**Crystals of space group R32 that contain nitrogen: lattice parameter c and formation energy**

Here we have calculated the lattice parameter c and formation energy for 6 crystals of space group R32 that contain nitrogen, using LAK as the method and VASP 6.6.1 as the program, and collected the results in a table. The mean atomic mass in the table is not a result of the calculations. It follows directly from the chemical formula.

```json
[
  {"crystal": "Ta2VN3", "mean atomic mass (u)": 75.81, "c (Å)": 8.50, "formation energy (eV/atom)": -1.245},
  {"crystal": "VW2N3", "mean atomic mass (u)": 76.77, "c (Å)": 8.44, "formation energy (eV/atom)": -0.558},
  {"crystal": "VMo2N3", "mean atomic mass (u)": 47.48, "c (Å)": 8.40, "formation energy (eV/atom)": -0.664},
  {"crystal": "Ta3CN2", "mean atomic mass (u)": 97.15, "c (Å)": 8.70, "formation energy (eV/atom)": -0.925},
  {"crystal": "TaV2N3", "mean atomic mass (u)": 54.14, "c (Å)": 8.25, "formation energy (eV/atom)": -1.250},
  {"crystal": "Ta3C2N", "mean atomic mass (u)": 96.81, "c (Å)": 8.67, "formation energy (eV/atom)": -0.575}
]
```

Of all the crystals listed, Ta3CN2 has the largest lattice parameter c (8.70 Å) and TaV2N3 the smallest (8.25 Å). As a rule of thumb for this table, a higher mean atomic mass mostly comes with a larger lattice parameter c, even if not every pair of crystals follows it. Not every pair follows the trend, however. VW2N3 has a higher mean atomic mass than Ta2VN3, with 76.77 u compared with 75.81 u, but its lattice parameter c of 8.44 Å is smaller than the 8.50 Å of Ta2VN3.